Below, the density, band gap and mean nearest-neighbour distance are listed for 16 crystals of space group C2 that contain phosphorus. These values were obtained from calculations with PBEsol in VASP.

| crystal | density (g/cm³) | band gap (eV) | mean nearest-neighbour distance (Å) |
|---|---|---|---|
| Pb3P2O8 | 7.4 | 3.621 | 1.75 |
| AuBiP2O7 | 6.2 | 3.196 | 1.66 |
| AuAsP2O7 | 5.3 | 1.996 | 1.64 |
| AuSbP2O7 | 5.5 | 1.882 | 1.67 |
| Al5As2P3 | 2.9 | 1.367 | 2.39 |
| Ga2In3P5 | 4.6 | 0.973 | 2.41 |
| Al6Sb2As3P | 3.7 | 0.972 | 2.47 |
| Sc2In2P3F3 | 3.9 | 0.364 | 2.26 |
| In7As2P5 | 5.0 | 0.284 | 2.56 |
| Ga3In5P8 | 4.8 | 0.273 | 2.43 |
| Zn2Sn2SbP3 | 5.0 | 0.273 | 2.43 |
| Cd2Ge2Bi3P | 7.0 | 0.000 | 2.55 |
| TaCrP8 | 5.1 | 0.000 | 2.23 |
| Ta3NbP4 | 10.2 | 0.000 | 2.51 |
| Ta3Nb2VAs3P3 | 9.5 | 0.000 | 2.51 |
| Ga2In4As5P | 5.4 | 0.000 | 2.52 |

Where the mean nearest-neighbour distance is larger, the band gap is mostly smaller. This does not hold for Al6Sb2As3P and TaCrP8. The mean nearest-neighbour distance of Al6Sb2As3P is larger (2.47 Å against 2.23 Å), but its band gap is larger, at 0.972 eV against 0.000 eV.

In7As2P5 and Ta3NbP4 also depart from the tendency. Of the two, the larger mean nearest-neighbour distance belongs to In7As2P5 (2.56 Å versus 2.51 Å), whereas the band gap of In7As2P5, 0.284 eV, is larger than the 0.000 eV of Ta3NbP4. The mean band gap is 2.674 eV among the 4 crystals that contain oxygen and 0.376 eV among the others.